### Table of distance to the site's neighbours, change in volume per atom and substitution energy for silicon-doped crystals

The following table covers 8 silicon-doped crystals and gives their distance to the site's neighbours, change in volume per atom and substitution energy as calculated with PBE in VASP.

<table>
<tr><th>crystal</th><th>crystal structure</th><th>defect</th><th>mean distance to neighbours (Å)</th><th>change in volume (%)</th><th>substitution energy (eV)</th></tr>
<tr><td>AlBN2</td><td>R3m</td><td>Si-doped, cell of 32 atoms</td><td>2.044</td><td>5.813</td><td>5.60</td></tr>
<tr><td>AlGaCu2S4</td><td>I-4</td><td>Si-doped, cell of 32 atoms</td><td>2.306</td><td>0.608</td><td>2.81</td></tr>
<tr><td>Al3GaAs3P</td><td>R3m</td><td>Si-doped, cell of 32 atoms</td><td>2.367</td><td>−0.361</td><td>1.41</td></tr>
<tr><td>In2AsP</td><td>P-4m2</td><td>Si-doped, cell of 32 atoms</td><td>2.584</td><td>−0.392</td><td>1.54</td></tr>
<tr><td>SnAs</td><td>rock salt</td><td>Si-doped, cell of 32 atoms</td><td>2.844</td><td>−0.612</td><td>0.84</td></tr>
<tr><td>GaRu3</td><td>P6_3/mmc</td><td>Si-doped, cell of 24 atoms</td><td>2.659</td><td>−0.632</td><td>−0.52</td></tr>
<tr><td>Al3NiCu</td><td>P3m1</td><td>Si-doped, cell of 30 atoms</td><td>2.655</td><td>−0.665</td><td>0.52</td></tr>
<tr><td>Ag3AsS4</td><td>P-43m</td><td>Si-doped, cell of 32 atoms</td><td>2.156</td><td>−1.275</td><td>−1.87</td></tr>
</table>

Si-doped AlBN2 tops the table in substitution energy with 5.60 eV. Si-doped Ag3AsS4 sits at the bottom with −1.87 eV. A larger change in volume per atom usually goes with a higher substitution energy in this set. One exception is Si-doped Al3GaAs3P compared with Si-doped In2AsP. Its change in volume per atom is larger (−0.361 % against −0.392 %), while its substitution energy is lower (1.41 eV against 1.54 eV). The mean substitution energy is 2.58 eV over the 4 crystals that contain aluminium and 0.00 eV over the others. Defect energies refer to neutral defects, with atoms exchanged with the pure elements.